The table lists the Debye temperature, elastic constant C33, longitudinal speed of sound and Young's modulus of 12 crystals that contain gallium. All values were calculated with SevenNet-0+D3(BJ) in SevenNet.

| crystal | structure | elastic Debye temperature (K) | C33 (GPa) | longitudinal speed of sound (km/s) | Young's modulus (GPa) |
|---|---|---|---|---|---|
| Lu2AlGaO6 | R3 | 472 | 252 | 6.1 | 212 |
| YScGaN3 | P3m1 | 526 | 349 | 7.3 | 198 |
| ScAlGa2O6 | R3 | 633 | 301 | 7.9 | 225 |
| GaAlN2 | P3m1 | 687 | 338 | 8.3 | 256 |
| AlGa3In2Sb6 | P3m1 | 172 | 74 | 3.4 | 38 |
| GaInCu2O4 | P-3m1 | 318 | 404 | 5.4 | 84 |
| Al2GaInS6 | R3 | 372 | 129 | 5.8 | 90 |
| GaN | wurtzite | 560 | 333 | 7.1 | 226 |
| AlGa3Sb2As2 | P3m1 | 219 | 105 | 4.0 | 51 |
| GaInN2 | P3m1 | 435 | 291 | 6.0 | 166 |
| Y2AlGaO6 | R3 | 557 | 166 | 6.6 | 200 |
| AlGaIn2O6 | P-6m2 | 504 | 277 | 6.7 | 188 |

The Young's modulus is highest for GaAlN2 and lowest for AlGa3In2Sb6. The values are 256 GPa and 38 GPa. The table shows a trend. Where the Debye temperature is higher, the Young's modulus is mostly higher. Compare YScGaN3 and Lu2AlGaO6. YScGaN3 has the higher Debye temperature, 526 K against 472 K. But its Young's modulus is lower, 198 GPa against 212 GPa. The 5 crystals that contain indium have a mean Young's modulus of 113 GPa. The others have a mean of 195 GPa.